Crystals that contain zirconium, volume per atom, density and formation energy

I calculated the volume per atom, density and formation energy of 11 crystals that contain zirconium with PBE in Quantum ESPRESSO 7.5, and the table below lists the results. I took the mean atomic mass from the formula, not from the calculations.

```
crystal	structure	volume per atom (Å³)	density (g/cm³)	mean atomic mass (u)	formation energy (eV/atom)
ZrHfVN3	P-3m1	10.890	9.22	60	-1.4492
ZrTi3S2O6	C2/m	13.129	4.16	33	-2.4569
BaZr2PbO6	Pmm2	15.094	6.85	62	-2.8821
Zr2CN	R-3m	12.602	6.87	52	-1.3908
ZrSO	P2_13	15.788	4.88	46	-2.5225
Zr3VO8	Immm	12.315	5.09	38	-3.0668
ZrTiPb2O6	Cm	14.186	7.60	65	-2.3623
ZrTiSi4	Amm2	15.580	4.47	42	-0.6057
KSrZrBiO6	F-43m	14.721	5.90	52	-2.1885
ZrHfTaN3	P2_1/m	11.501	11.86	82	-1.4701
Zr4TiN5	C2/m	11.663	6.87	48	-1.7271
```

On the whole the volume per atom falls as the density rises, with some exceptions. BaZr2PbO6 and ZrTi3S2O6 do not fit the trend: density 6.85 g/cm³ against 4.16 g/cm³, yet volume per atom 15.094 Å³ against 13.129 Å³, so the volume per atom of BaZr2PbO6 is larger.

Although BaZr2PbO6 takes more room per atom than ZrTi3S2O6, it comes out denser, because its atoms average 62 u while those of ZrTi3S2O6 average 33 u. ZrSO has the largest volume per atom in the table (15.788 Å³), and ZrHfVN3 has the smallest volume per atom (10.890 Å³). Taking only the 4 crystals that contain nitrogen, I get a mean volume per atom of 11.664 Å³. The others give 14.402 Å³. BaZr2PbO6 and Zr4TiN5 have nearly the same density (6.85 g/cm³ and 6.87 g/cm³), but clearly different volumes per atom (15.094 Å³ and 11.663 Å³).